Calculated mean nearest-neighbour distance, surface energy, band gap and ionisation energy of films with (100) faces that contain oxygen

Here you find 8 films with (100) faces that contain oxygen with their mean nearest-neighbour distance, surface energy, band gap and ionisation energy, each calculated with r2SCAN in VASP.

| crystal | crystal structure | film | mean nearest-neighbour distance (Å) | surface energy (J/m²) | band gap (eV) | ionisation energy (eV) |
|---|---|---|---|---|---|---|
| LaLuO3(100) | P2_1/m | 11.9 Å | 2.2272 | 0.838 | 3.744 | 5.436 |
| TiGeO4(100) | I-4m2 | 7.4 Å | 1.8322 | 0.929 | 3.403 | 7.595 |
| GeSnO4(100) | P-42_1m | 4.6 Å | 1.8025 | 1.020 | 3.168 | 8.803 |
| CaLaAlO4(100) | I4mm | 3.7 Å | 2.0292 | 1.226 | 3.596 | 4.773 |
| HfSnO4(100) | C2/m | 15.8 Å | 2.0459 | 1.375 | 2.476 | 6.197 |
| Sr2MgWO6(100) | I4/m | 11.1 Å | 2.0068 | 1.513 | 2.167 | 5.576 |
| TaNO(100) | P2_1/c | 9.8 Å | 1.9820 | 1.518 | 1.992 | 7.086 |
| SnSiO4(100) | Pmn2_1 | 7.4 Å | 1.8160 | 1.676 | 1.074 | 6.718 |

The band gap ranges from 1.074 eV for SnSiO4(100) up to 3.744 eV for LaLuO3(100). In general, a larger band gap goes with a lower surface energy in this table. CaLaAlO4(100) does not fit this tendency: its band gap is larger than that of TiGeO4(100) (3.596 eV against 3.403 eV), yet its surface energy is higher, 1.226 J/m² against 0.929 J/m².